The table holds calculated Debye temperature, longitudinal speed of sound, effective hole mass and Young's modulus. It covers 12 crystals that contain phosphorus. The calculations used LDA in CP2K 2026.2.

| crystal | structure | elastic Debye temperature (K) | longitudinal speed of sound (km/s) | hole mass (mₑ) | Young's modulus (GPa) |
|---|---|---|---|---|---|
| InP | zinc blende | 301 | 4.887 | 0.101 | 87.6 |
| Al4AsP3 | P-43m | 500 | 7.302 | 0.312 | 120.4 |
| Al4As3P | Amm2 | 424 | 6.277 | 0.260 | 111.8 |
| AlBP2 | R3m | 706 | 8.912 | 0.344 | 186.0 |
| AlInP2 | P-4m2 | 385 | 5.931 | 0.239 | 103.7 |
| Al6SbAs4P | C222 | 390 | 5.869 | 0.257 | 104.9 |
| AlInP2 | P3m1 | 380 | 5.888 | 0.286 | 101.2 |
| Ga4Sb2AsP | I-4 | 318 | 4.768 | 0.080 | 103.9 |
| GaB2P3 | Imm2 | 746 | 8.739 | 0.274 | 260.4 |
| AlInAsP | P3m1 | 332 | 5.231 | 0.173 | 92.3 |
| Al2InAsP2 | P3m1 | 384 | 5.874 | 0.220 | 102.9 |
| AlB2AsP2 | I-4m2 | 698 | 8.479 | 0.282 | 227.1 |

There is a positive tendency. Where the longitudinal speed of sound is higher, the effective hole mass is mostly larger too. Not every pair fits. For Al4As3P the longitudinal speed of sound is 6.277 km/s and the effective hole mass is 0.260 mₑ. For AlInP2 (P3m1) they are 5.888 km/s and 0.286 mₑ. The effective hole mass of Al4As3P is smaller, although its longitudinal speed of sound is higher. The effective hole mass ranges from 0.080 mₑ for Ga4Sb2AsP to 0.344 mₑ for AlBP2. Some of these crystals exist only as calculations. Whether all of them can be made is not shown here.